# Band gaps for a set of crystals of space group R3 that contain antimony

We calculated the band gaps for 14 crystals of space group R3 that contain antimony using r2SCAN in VASP, and the results are gathered in the table. Structures were relaxed with PBE first, and the properties were then calculated on those fixed structures with a different method. The mean atomic mass column is derived from the formula and is not a computed property.

```
crystal     band gap (eV)  mean atomic mass (u)
Mn2BiSbO6            0.00                  53.7
GaFeSbAsO6           1.40                  41.8
Na2NbSbO6            3.16                  35.7
AlGa6Sb7             0.34                  92.7
Cr2BiSbO6            0.74                  53.1
Li2TaSbO6            3.57                  41.3
Pt4Bi7Sb             0.00                 197.1
Ti2AgSbO6            2.52                  42.1
GaFeSb2O6            1.56                  46.5
KNaSb2O6             3.05                  40.2
AlB6Sb7              0.88                  67.4
Li2NbSbO6            3.37                  32.5
K2BiSbO6             1.83                  50.5
FeNi2SbO6            0.83                  39.1
```

For the 11 entries that contain oxygen, the band gap averages 2.00 eV. For all other entries the average is 0.41 eV. The mean atomic mass mostly runs against the band gap. Crystals whose band gap is larger generally show a lower mean atomic mass. Ti2AgSbO6 runs against this trend. Its band gap is larger than that of FeNi2SbO6 (2.52 eV against 0.83 eV), yet its mean atomic mass is higher (42.1 u against 39.1 u).